What follows is a table of minimum direct gap and electron affinity for 6 films that contain selenium, computed with PBEsol+D3 in SIESTA.

| crystal | crystal structure | film | minimum direct gap (eV) | electron affinity (eV) |
|---|---|---|---|---|
| Hg5TeSe4(100) | I-4m2 | 6.6 Å | 0.9 | 4.282 |
| GaCuSe2(110) | I-42d | 7.9 Å | 1.3 | 3.856 |
| Zn2TeSe(10-10) | – | 7 Å, Se at the surface | 2.1 | 3.649 |
| Zn3Te2Se(11-20) | P3m1 | 8.5 Å | 1.9 | 3.488 |
| MgZnSe2(11-20) | R3m | 6.1 Å | 2.5 | 3.259 |
| Li2Se(111) | antifluorite | 13.7 Å | 3.5 | 1.044 |

The largest electron affinity in the table belongs to Hg5TeSe4(100) at 4.282 eV, and the smallest to Li2Se(111) at 1.044 eV. By and large, the electron affinity is smaller for crystals whose minimum direct gap is larger. An exception shows up with Zn2TeSe(10-10), whose minimum direct gap of 2.1 eV is larger than that of Zn3Te2Se(11-20) (1.9 eV). Its electron affinity, 3.649 eV, is nonetheless larger than the 3.488 eV of Zn3Te2Se(11-20). For the 3 entries that contain tellurium, the mean electron affinity comes to 3.806 eV. The remaining crystals average 2.720 eV.